## Calculated net spin moment per atom and density of states near the Fermi level of sheets that contain vanadium

Calculations with LDA in Quantum ESPRESSO give the net spin moment per atom and density of states near the Fermi level of the 7 sheets that contain vanadium listed here. Before these calculations, the structures were relaxed with a different method, PBE+D3(BJ).

| crystal | form | net moment per atom (μB) | DOS within 0.2 eV of the Fermi level (states/eV per atom) |
|---|---|---|---|
| TaVTe4 | single layer | 0.177 | 0.680 |
| VSe2 | 4 layers | 0.000 | 0.763 |
| VS2 | single layer | 0.000 | 0.788 |
| VTeSe | 2 layers | 0.162 | 0.805 |
| V2CO2 | 3 layers | 0.114 | 0.825 |
| VClO | 2 layers | 0.667 | 0.896 |
| VAsBr | 3 layers | 0.026 | 1.004 |

There is no obvious connection here between the density of states near the Fermi level and the net spin moment per atom.